This table collects calculated Fermi velocity and density of states near the Fermi level for 6 crystals that contain tungsten, obtained with WC as implemented in SIESTA 5.4.2. All calculations use structures relaxed beforehand with PBE. Unlike the other columns, the mean atomic mass follows from the formula alone and was not calculated.

| crystal | structure | mean atomic mass (u) | mean Fermi velocity (×10⁵ m/s) | DOS within 0.2 eV of the Fermi level (states/eV per atom) |
|---|---|---|---|---|
| VWN2 | P-3m1 | 66 | 4.89 | 0.5 |
| WSiGe | I4mm | 95 | 4.79 | 0.2 |
| TaWC2 | P-6m2 | 97 | 6.46 | 0.4 |
| TaWN2 | Imm2 | 98 | 5.47 | 0.3 |
| WN | WC type | 99 | 7.09 | 0.5 |
| NbWMo2 | Cmm2 | 117 | 6.90 | 0.5 |

The Fermi velocity ranges from 4.79 ×10⁵ m/s for WSiGe to 7.09 ×10⁵ m/s for WN. There is a tendency for the mean atomic mass to be higher where the Fermi velocity is higher. This does not hold for VWN2 and WSiGe. The Fermi velocity of VWN2 is higher (4.89 ×10⁵ m/s against 4.79 ×10⁵ m/s), while its mean atomic mass is lower (66 u against 95 u).